**Calculated band gaps of crystals that contain chlorine**

The table lists band gaps for 18 crystals that contain chlorine, calculated with r2SCAN in Quantum ESPRESSO. Relaxation of the structures was done earlier with PBE. The mean atomic mass is not a calculated result but follows from the formula.

\begin{tabular}{lrr}
\hline
crystal & mean atomic mass (u) & band gap (eV) \\
\hline
LiCl (wurtzite) & 21.20 & 6.53 \\
BaClF (P4/nmm) & 63.93 & 6.00 \\
RbClO3 (R3m) & 33.78 & 5.84 \\
NaCl (rock salt) & 29.22 & 5.73 \\
KCl (rock salt) & 37.27 & 5.60 \\
Cs2Ca2BrCl5 (I4/mmm) & 60.31 & 5.56 \\
NaCl (zinc blende) & 29.22 & 5.43 \\
RbCl (CsCl type) & 60.46 & 5.39 \\
Cs3BrCl2 (P-3m1) & 91.59 & 5.35 \\
Cs2BrCl (C2/m) & 95.29 & 4.88 \\
Cs3BrCl2 (P-6m2) & 91.59 & 4.83 \\
Na3I2Cl (P-3m1) & 59.70 & 4.02 \\
Na2Ag2BrCl3 (Pmm2) & 56.00 & 2.70 \\
RbKCd2Cl6 (P4/mmm) & 56.21 & 2.30 \\
RbCdCl3 (cubic perovskite) & 60.85 & 2.28 \\
Rb2PdCl6 (Fm-3m) & 54.45 & 1.48 \\
CuCl (rock salt) & 49.50 & 0.92 \\
K2WCl6 (Fm-3m) & 52.75 & 0.00 \\
\hline
\end{tabular}

The band gap and the mean atomic mass show no clear relation in this table.